### Surface energy and minimum direct gap across films that contain palladium

We ran PBE calculations in VASP on 6 films that contain palladium, and the table shows the resulting surface energy and minimum direct gap.

```
crystal         crystal structure    film  surface energy (J/m²)  minimum direct gap (eV)
Cs2PdI2F4(100)               C2/m  17.7 Å                  0.109                     1.11
Rb2PdC2(11-20)              P-3m1   5.5 Å                  0.201                     1.08
Ba2PdO3(010)                 Immm   4.1 Å                  0.638                     0.89
PdSeS(100)                 Pca2_1   8.8 Å                  0.401                     0.78
Pd2TeSe3(100)                P2_1  12.1 Å                  0.385                     0.61
TiPdSi2(010)               Pmc2_1   4.8 Å                  1.175                     0.29
```

The surface energy ranges from 0.109 J/m² for Cs2PdI2F4(100) up to 1.175 J/m² for TiPdSi2(010). Crystals with a higher surface energy mostly have a smaller minimum direct gap, although the trend is not strict. One exception to this is Ba2PdO3(010), which has a higher surface energy than Pd2TeSe3(100) (0.638 J/m² against 0.385 J/m²), yet its minimum direct gap of 0.89 eV is larger than the 0.61 eV of Pd2TeSe3(100).